The table below lists the electron affinity and mean nearest-neighbour distance of 10 films that contain hafnium, calculated with PBEsol in VASP 6.6.1.

| crystal | crystal structure | film | electron affinity (eV) | mean nearest-neighbour distance (Å) |
|---|---|---|---|---|
| ZrHfSO3(010) | – | 10 Å, S at the surface | 4.636 | 2.17 |
| HfPbO3(001) | Pnma | 8.7 Å | 3.484 | 2.10 |
| Hf5S2O8(100) | – | 12 Å, S at the surface | 5.060 | 2.09 |
| CaHfO2F2(11-20) | R3m | 7.4 Å | 1.489 | 2.07 |
| HfO2(100) | – | 8 Å, O at the surface | 3.163 | 1.99 |
| HfWN2O2(010) | Pc | 15.1 Å | 4.989 | 1.92 |
| Y2HfGeO7(010) | Cm | 9.3 Å | 2.083 | 1.90 |
| HfSiC2(11-20) | P3m1 | 6.7 Å | 2.674 | 1.90 |
| HfTiO4(010) | P2_12_12 | 10.1 Å | 3.927 | 1.89 |
| HfGeO4(100) | I-4m2 | 7.7 Å | 3.938 | 1.87 |

The electron affinity ranges from 1.489 eV for CaHfO2F2(11-20) to 5.060 eV for Hf5S2O8(100). The electron affinity does not follow the mean nearest-neighbour distance in any obvious pattern here. Y2HfGeO7(010) and HfTiO4(010) have nearly the same mean nearest-neighbour distance (1.90 Å and 1.89 Å), but clearly different electron affinities: 2.083 eV against 3.927 eV.